## Calculated volume per atom and maximum zone-centre phonon frequency without LO shift of crystals of space group Pnnm

For 6 crystals of space group Pnnm, the volume per atom and maximum zone-centre phonon frequency without LO shift were calculated with PBE, using Quantum ESPRESSO 7.5, and are collected in the table.

```
crystal  volume per atom (Å³)  max. phonon at Γ, no LO shift (cm⁻¹)
RuTe2                  23.671                                   232
RuSb2                  21.882                                   235
CaCl2                  28.984                                   239
FeS2                   13.546                                   453
PtO2                   11.056                                   667
Al2O3                  13.902                                  1151
```

The volume per atom ranges from 11.056 Å³ for PtO2 to 28.984 Å³ for CaCl2. Crystals with a higher maximum zone-centre phonon frequency without LO shift mostly have a smaller volume per atom. One exception is given by CaCl2 and RuTe2, with values of maximum zone-centre phonon frequency without LO shift of 239 cm⁻¹ and 232 cm⁻¹ and values of volume per atom of 28.984 Å³ and 23.671 Å³. Here the crystal with the higher maximum zone-centre phonon frequency without LO shift, CaCl2, has the larger volume per atom.